**Films with (001) faces: surface energy and mean nearest-neighbour distance**

Included here are 10 films with (001) faces, each with its surface energy and mean nearest-neighbour distance. The calculations were carried out in UPET at the PET-MAD-S 1.6 level.

```
crystal       crystal structure    film  surface energy (J/m²)  mean nearest-neighbour distance (Å)
SrCrO4(001)              P2_1/c   6.9 Å                   0.37                                1.779
AlAs(001)             rock salt  10.5 Å                   0.45                                2.563
ZnWO4(001)                 P2/c   4.9 Å                   0.71                                1.796
MgAl(001)                 Fd-3m   6.4 Å                   0.87                                2.878
TiWO4(001)               P2_1/c   9.9 Å                   1.19                                1.886
MgGeO3(001)                C2/c   7.6 Å                   1.47                                1.774
PtSi(001)                  Pnma  14.8 Å                   1.59                                2.426
Cu2Rh(001)               I4/mmm  16.4 Å                   1.82                                2.538
TiO2(001)              P4_2/mnm   4.4 Å                   2.26                                1.865
MgTa2O6(001)           P4_2/mnm  18.4 Å                   2.27                                1.936
```

Across the set, mean nearest-neighbour distance ranges from 1.774 Å for MgGeO3(001) to 2.878 Å for MgAl(001). No consistent link between surface energy and mean nearest-neighbour distance is apparent in these data.